The density, volume per atom and formation energy of crystals that contain tellurium

Here the calculated density, volume per atom and formation energy are shown for 14 crystals that contain tellurium. The values come from PBEsol calculations carried out in VASP. No calculation is involved in the mean atomic mass, which is obtained from the formula.

| crystal | density (g/cm³) | volume per atom (Å³) | mean atomic mass (u) | formation energy (eV/atom) |
|---|---|---|---|---|
| ZnAg2SnTe4 (Ama2) | 6.0 | 31.34 | 113.78 | −0.110 |
| GaInTe3 (C2/m) | 6.2 | 30.56 | 113.47 | −0.147 |
| SnPb3Te2Se2 (Pm) | 7.8 | 30.53 | 144.18 | −0.419 |
| CdSnPbTe3 (Cm) | 7.5 | 30.47 | 136.85 | −0.298 |
| Ge2PbTe3 (Immm) | 7.2 | 28.34 | 122.54 | −0.150 |
| Te5Se3 (I4/mmm) | 6.6 | 27.59 | 109.36 | 0.055 |
| GeSn3TeSe3 (Cm) | 6.1 | 26.82 | 99.16 | −0.327 |
| ZnCd3Te4 (Cmmm) | 7.2 | 26.41 | 114.13 | −0.226 |
| TeSe (I4/mmm) | 6.5 | 26.25 | 103.29 | 0.040 |
| Zn3SnTe4 (Pm-3m) | 6.9 | 24.81 | 103.16 | −0.164 |
| PdPtTe2Se2 (P3m1) | 9.1 | 21.64 | 119.11 | −0.380 |
| Cr2CuTe2S2 (Cm) | 5.9 | 19.68 | 69.55 | −0.369 |
| Zn3TeC (P3m1) | 6.9 | 16.23 | 67.15 | 0.457 |
| MoTe2O9 (P4/mmm) | 5.0 | 13.70 | 41.26 | −1.168 |

As a general tendency, the density and the mean atomic mass rise together: crystals whose density is higher usually have a higher mean atomic mass. ZnAg2SnTe4 and Zn3TeC are one counterexample. The density of Zn3TeC (6.9 g/cm³) is higher than that of ZnAg2SnTe4 (6.0 g/cm³), but the mean atomic mass of Zn3TeC (67.15 u) is lower than that of ZnAg2SnTe4 (113.78 u).

With a volume per atom of 31.34 Å³ against 16.23 Å³ for Zn3TeC, the atoms of ZnAg2SnTe4 take up more room. This is why ZnAg2SnTe4 is the less dense of the two even though its atoms are heavier, since density is the mean atomic mass divided by the volume per atom. Likewise, Zn3SnTe4 has a higher density than GaInTe3 (6.9 g/cm³ and 6.2 g/cm³), while its mean atomic mass is lower than that of GaInTe3 (103.16 u and 113.47 u). That GaInTe3 is less dense than Zn3SnTe4 while having heavier atoms follows from the space they occupy. The volume per atom is 30.56 Å³ for GaInTe3 and 24.81 Å³ for Zn3SnTe4, and because density is mean atomic mass over volume per atom, the larger volume makes GaInTe3 the less dense one. The 3 crystals that contain lead have a mean density of 7.5 g/cm³, against 6.6 g/cm³ for the rest.